**Calculated band gap and mean nearest-neighbour distance of crystals that contain phosphorus**

This table contains calculated band gap and mean nearest-neighbour distance for 11 crystals that contain phosphorus. Method: r2SCAN+D3(BJ). Program: VASP. The mean atomic mass is not a calculated result. It follows from the chemical formula.

| crystal | band gap (eV) | mean nearest-neighbour distance (Å) | mean atomic mass (u) |
|---|---|---|---|
| TaPI (P-6m2) | 0.00 | 2.6625 | 113 |
| KP3 (I4/mcm) | 0.00 | 2.4756 | 33 |
| B4AsPN2 (P1) | 0.00 | 1.6211 | 22 |
| In2PN (P-6m2) | 0.00 | 2.3090 | 69 |
| B4PN3 (P-6m2) | 0.21 | 1.5670 | 15 |
| Ga4PN3 (P-6m2) | 0.52 | 1.9644 | 44 |
| Ga3Sb2P (Imm2) | 0.53 | 2.4525 | 81 |
| Ga2In2AsP3 (Pm) | 0.71 | 2.4239 | 67 |
| AlB4P2N3 (Cm) | 1.06 | 1.5684 | 17 |
| Al4PN3 (P-6m2) | 1.60 | 1.9407 | 23 |
| InPS4 (I222) | 2.40 | 2.1269 | 46 |

The largest mean nearest-neighbour distance in the table belongs to TaPI (2.6625 Å), the smallest mean nearest-neighbour distance to B4PN3 (1.5670 Å). Where the mean atomic mass is higher, the mean nearest-neighbour distance is mostly larger as well. Against the trend, In2PN, although its mean atomic mass (69 u) is higher than that of KP3 (33 u), has a mean nearest-neighbour distance of 2.3090 Å, which is smaller than the 2.4756 Å of KP3. Replacing one element by the next member of its group raises the mean nearest-neighbour distance at every step: B4PN3 1.5670 Å, Al4PN3 1.9407 Å, Ga4PN3 1.9644 Å.